### Data set of band gap, electron affinity and surface energy for films that contain indium

Each row of the table is one of 6 films that contain indium, and the columns give the band gap, electron affinity and surface energy. All values come from calculations with PBEsol+D3(BJ), run in SIESTA 5.4.2.

```json
[
  {"crystal": "In2O3(0001)", "crystal structure": "R-3c", "film": "9.6 Å", "band gap (eV)": 1.47, "electron affinity (eV)": 5.61, "surface energy (J/m²)": 1.586},
  {"crystal": "AlInP2(11-20)", "crystal structure": "R3m", "film": "8.1 Å", "band gap (eV)": 1.33, "electron affinity (eV)": 4.11, "surface energy (J/m²)": 1.052},
  {"crystal": "In2S3(11-20)", "crystal structure": "R-3c", "film": "6.6 Å", "band gap (eV)": 0.78, "electron affinity (eV)": 5.24, "surface energy (J/m²)": 0.797},
  {"crystal": "AlIn2Sb3(100)", "crystal structure": "I-4m2", "film": "9.2 Å", "band gap (eV)": 0.69, "electron affinity (eV)": 3.82, "surface energy (J/m²)": 0.736},
  {"crystal": "In3SbP2(010)", "crystal structure": "Imm2", "film": "19.3 Å", "band gap (eV)": 0.46, "electron affinity (eV)": 4.01, "surface energy (J/m²)": 0.954},
  {"crystal": "In2PBr(100)", "crystal structure": "Pmn2_1", "film": "8.3 Å", "band gap (eV)": 0.30, "electron affinity (eV)": 4.44, "surface energy (J/m²)": 0.389}
]
```

The band gap ranges from 0.30 eV for In2PBr(100) to 1.47 eV for In2O3(0001). Crystals with a larger band gap mostly have a higher surface energy as well, though not in every case. In2S3(11-20) and In3SbP2(010) go against this tendency. The band gap of In2S3(11-20) (0.78 eV) is larger than that of In3SbP2(010) (0.46 eV), yet its surface energy (0.797 J/m²) is lower than the surface energy of In3SbP2(010) (0.954 J/m²).